We computed the mean nearest-neighbour distance and formation energy of 11 crystals of space group Amm2 that contain tellurium with PBE in GPAW. The values are listed below.

```
crystal        mean nearest-neighbour distance (Å)  formation energy (eV/atom)
Cu2Au2TeSe                                    2.48                        0.03
Zn2TeSe                                       2.56                       -0.31
Ga4In4TeSe6S                                  2.63                       -0.47
Zn3CdTe4                                      2.69                       -0.45
GaInTeSe                                      2.71                       -0.39
Mg2Cd2Te3Se                                   2.73                       -0.72
Cd2TeSe                                       2.76                       -0.37
Sc3ZrHf2FeTe2                                 2.81                       -0.57
Sc3Zr3FeTe2                                   2.82                       -0.59
Ga2In6Te7S                                    2.86                       -0.31
CdSn2Pb3Te6                                   3.13                       -0.33
```

At the two ends of the range in formation energy are Cu2Au2TeSe, with 0.03 eV/atom, and Mg2Cd2Te3Se, with -0.72 eV/atom. For these crystals, the formation energy and the mean nearest-neighbour distance appear to vary independently of each other.